# Calculated change in volume per atom and distance to the site's neighbours of bromine-doped crystals

Calculations with PBEsol in CP2K 2026.2 have given us the change in volume per atom and distance to the site's neighbours of 6 bromine-doped crystals, which are set out in the table below.

```
crystal	crystal structure	defect	change in volume (%)	mean distance to neighbours (Å)
RuO2	P4_2/mnm	Br-doped, cell of 24 atoms	5.55	2.305
PbS2	I4/mcm	Br-doped, cell of 24 atoms	1.96	2.779
CdAg2SnSe2S2	Fmm2	Br-doped, cell of 32 atoms	2.21	2.878
SnS2	Fd-3m	Br-doped, cell of 24 atoms	1.52	2.932
BaI2	P-62m	Br-doped, cell of 27 atoms	-1.10	3.344
BaTe	CsCl type	Br-doped, cell of 32 atoms	-0.76	3.699
```

The largest distance to the site's neighbours in the table belongs to Br-doped BaTe (3.699 Å), and the smallest to Br-doped RuO2 (2.305 Å). Looking across the table, the distance to the site's neighbours and the change in volume per atom mostly move in opposite directions, so that a larger distance to the site's neighbours usually comes with a smaller change in volume per atom. This tendency does not hold everywhere. Br-doped CdAg2SnSe2S2 has a larger distance to the site's neighbours than Br-doped PbS2 (2.878 Å against 2.779 Å), yet its change in volume per atom of 2.21 % is larger than the 1.96 % of Br-doped PbS2.